Calculated minimum direct gaps of crystals of three elements

Listed below are the minimum direct gaps of 19 crystals of three elements, as calculated in GPAW with PBEsol. The calculations were performed on crystal structures that had first been relaxed with PBE. Unlike the other columns, the mean atomic mass is not calculated but is determined by the formula alone.

```
crystal           mean atomic mass (u)  minimum direct gap (eV)
Pb3Te2S (P-3m1)                 151.48                      0.6
Cd5HgTe6 (P3m1)                 127.35                      0.2
MgCd3Te4 (Amm2)                 108.99                      0.8
MgCdTe2 (R3m)                    97.98                      1.1
SnPSe3 (P2_1/c)                  77.32                      1.4
Zr2TeO3 (Pmm2)                   59.67                      0.6
Al2GaAs3 (I-4m2)                 58.08                      1.1
Rb2HCl (P4/mbm)                  51.85                      3.3
HfSi2N4 (Cc)                     41.53                      2.0
InHF2 (P4/mmm)                   38.46                      1.9
GaBP2 (R3m)                      35.62                      1.1
Sc3InO6 (R3)                     34.57                      3.8
Sc2CS (P3m1)                     33.50                      1.3
Be3CdS4 (P3m1)                   33.46                      1.8
MgZnO2 (R-3m)                    30.42                      2.7
MgTiO3 (R3m)                     24.03                      3.1
MgTiO3 (R-3)                     24.03                      3.6
BeAl2O4 (Pnma)                   18.14                      6.0
LiPO2 (R-3m)                     17.48                      1.5
```

- As a general tendency, rather than a rule, the crystals with a higher mean atomic mass are those with a smaller minimum direct gap.
- Compared with LiPO2, Sc3InO6 has the higher mean atomic mass (34.57 u against 17.48 u) and nevertheless the larger minimum direct gap (3.8 eV against 1.5 eV), contrary to the tendency.
- Another case of this kind concerns Rb2HCl and Sc2CS. Of the two, Rb2HCl has the higher mean atomic mass, 51.85 u as opposed to 33.50 u, whereas its minimum direct gap is larger: 3.3 eV against 1.3 eV for Sc2CS.
- Among the 5 crystals that contain tellurium, the minimum direct gap averages 0.7 eV, whereas the remaining crystals average 2.5 eV.